### Crystals of space group C2/m, minimum direct gaps

The table gives minimum direct gaps for 10 crystals of space group C2/m, calculated with HSE06@PBE in GPAW. Structures come from an earlier relaxation with rev-vdW-DF2. Mean atomic masses come from the formulas, not from the calculations.

```
crystal    mean atomic mass (u)  minimum direct gap (eV)
Sn2TeSe                   111.0                     0.57
SnPSe3                     77.3                     1.10
CdSn3S4                    74.6                     1.20
WMoTe4                    131.7                     1.43
WMoTe3Se                  123.6                     1.45
GePSe3                     68.1                     1.45
KGaBr2Cl2                  56.6                     2.81
Sn2OF2                     58.3                     3.38
AlBN2                      16.5                     4.40
BaSn2PbF8                  61.2                     5.14
```

- At the ends of the minimum direct gap range stand Sn2TeSe, with 0.57 eV, and BaSn2PbF8, with 5.14 eV.
- Broadly, minimum direct gap falls as mean atomic mass rises.
- WMoTe3Se and CdSn3S4 go against this tendency. The mean atomic mass of WMoTe3Se is 123.6 u and that of CdSn3S4 is 74.6 u, but the minimum direct gap of WMoTe3Se, 1.45 eV, is larger than that of CdSn3S4, 1.20 eV.
- Split by whether they contain selenium, the crystals give mean minimum direct gaps of 1.14 eV for the 4 that do and 3.06 eV for the others.